**Table of maximum atomic spin moments for crystals that contain chromium**

The following maximum atomic spin moments of 9 crystals that contain chromium were calculated with FLEUR at the WC level. Before these calculations, all structures had been relaxed with r2SCAN. The formula alone fixes the mean atomic mass, so this column is not a computed result.

```
crystal,max. spin moment of an atom (μB),mean atomic mass (u)
NbCrN2 (P-6m2),0.599,43.23
Ti3CrN4 (Pm-3m),2.151,31.45
Ti3CrN4 (P4/mmm),2.238,31.45
CrN (rock salt),2.316,33.00
TiCr3N4 (Pm-3m),2.349,32.49
YCrO3 (Pnma),2.539,37.78
CrGe2Se2S (Immm),3.551,64.54
CrGe2Se3 (Immm),3.565,72.36
CrTe (NiAs type),3.772,89.80
```

In general, the mean atomic mass is higher where the maximum atomic spin moment is larger. Compare TiCr3N4 with NbCrN2: the maximum atomic spin moment is 2.349 μB against 0.599 μB, while the mean atomic mass is 32.49 u against 43.23 u, so the mean atomic mass of TiCr3N4 is lower despite its larger maximum atomic spin moment. The mean maximum atomic spin moment is 1.931 μB for the 5 crystals that contain nitrogen and 3.357 μB for all others. CrTe has the largest maximum atomic spin moment in the table (3.772 μB), and NbCrN2 has the smallest maximum atomic spin moment (0.599 μB).